### Mean nearest-neighbour distance, density of states near the Fermi level, degree of spin polarisation near the Fermi level and maximum atomic spin moment of crystals that contain neodymium

We calculated the mean nearest-neighbour distance, density of states near the Fermi level, degree of spin polarisation near the Fermi level and maximum atomic spin moment of 7 crystals that contain neodymium with PBEsol, using VASP. The results are listed below.

```
crystal	structure	mean nearest-neighbour distance (Å)	DOS within 0.2 eV of the Fermi level (states/eV per atom)	degree of spin polarisation (%)	max. spin moment of an atom (μB)
Li3Nd2Ag	R-3m	2.97	2.74	73.09	3.39
NdFeS3	cubic perovskite	2.43	2.18	37.22	3.11
NdFeO3	cubic perovskite	2.04	1.68	58.20	3.01
NdMn2Si2	I4/mmm	2.48	1.55	57.15	2.85
NdFeCoGe2	I-4m2	2.47	1.51	63.08	3.02
Nd2HgSiO6	P4/mmm	2.03	1.21	97.39	3.15
LaNdB4C4	P4/m	1.78	0.70	75.46	3.03
```

Compared pair by pair, the crystal whose density of states near the Fermi level is higher usually has the larger mean nearest-neighbour distance too. NdFeS3 and NdMn2Si2 run counter to this tendency. The density of states near the Fermi level of NdFeS3 (2.18 states/eV per atom) exceeds that of NdMn2Si2 (1.55 states/eV per atom), whereas the mean nearest-neighbour distance of NdFeS3 (2.43 Å) is smaller than that of NdMn2Si2 (2.48 Å).